Crystals that contain vanadium, formation energy and mean nearest-neighbour distance

This entry lists 6 crystals that contain vanadium together with their formation energy and mean nearest-neighbour distance, which I obtained from MS-B86bl calculations in VASP 6.6.1. The mean atomic mass is not a result of the calculations. It follows directly from the formula.

| crystal | formation energy (eV/atom) | mean atomic mass (u) | mean nearest-neighbour distance (Å) |
|---|---|---|---|
| VRu3 (Cu3Au type) | -0.10 | 89 | 2.6693 |
| HfTaVC3 (Imm2) | -0.63 | 74 | 2.1848 |
| VCo3 (Cu3Au type) | -0.18 | 57 | 2.4600 |
| VCo (CsCl type) | -0.23 | 55 | 2.5026 |
| VMn3 (Cu3Au type) | 0.21 | 54 | 2.5105 |
| VW (Fd-3m) | -0.11 | 117 | 2.6641 |

On the whole, the mean nearest-neighbour distance is larger where the formation energy is higher. Compare VCo3 with VCo: the first has the higher formation energy (-0.18 eV/atom against -0.23 eV/atom) and still the smaller mean nearest-neighbour distance (2.4600 Å against 2.5026 Å). The formation energy ranges from -0.63 eV/atom for HfTaVC3 to 0.21 eV/atom for VMn3.